## Densities of states near the Fermi level of crystals that contain sulfur

Here are 9 crystals that contain sulfur. We calculated their densities of states near the Fermi level with MS2, using GPAW 26.7.0. Before these runs, the structures had already been relaxed, using r2SCAN+D3(BJ). The mean atomic mass is here for reference. It's fixed by the formula, not computed.

```
crystal           mean atomic mass (u)  DOS within 0.2 eV of the Fermi level (states/eV per atom)
GaS (NiAs type)                   50.9                                                       0.29
GaS (P6_3/mmc)                    50.9                                                       0.35
Sn2CS2 (I4/mmm)                   62.7                                                       0.27
TiMoTe2S2 (P3m1)                  77.2                                                       0.31
TaS2 (R-3m)                       81.7                                                       0.51
TaS2 (R3m)                        81.7                                                       0.77
TiReTe2S2 (P3m1)                  92.2                                                       0.64
VReTe3S (P3m1)                   108.7                                                       0.94
PdPtTeS (R3m)                    115.3                                                       0.53
```

Now compare the density of states near the Fermi level with the mean atomic mass. A higher density of states near the Fermi level mostly comes with a higher mean atomic mass. But look at TaS2 (R3m) and PdPtTeS. TaS2 (R3m) has the higher density of states near the Fermi level, 0.77 states/eV per atom against 0.53 states/eV per atom. Yet its mean atomic mass is lower: 81.7 u against 115.3 u. For the density of states near the Fermi level, the two ends are VReTe3S at 0.94 states/eV per atom and Sn2CS2 at 0.27 states/eV per atom.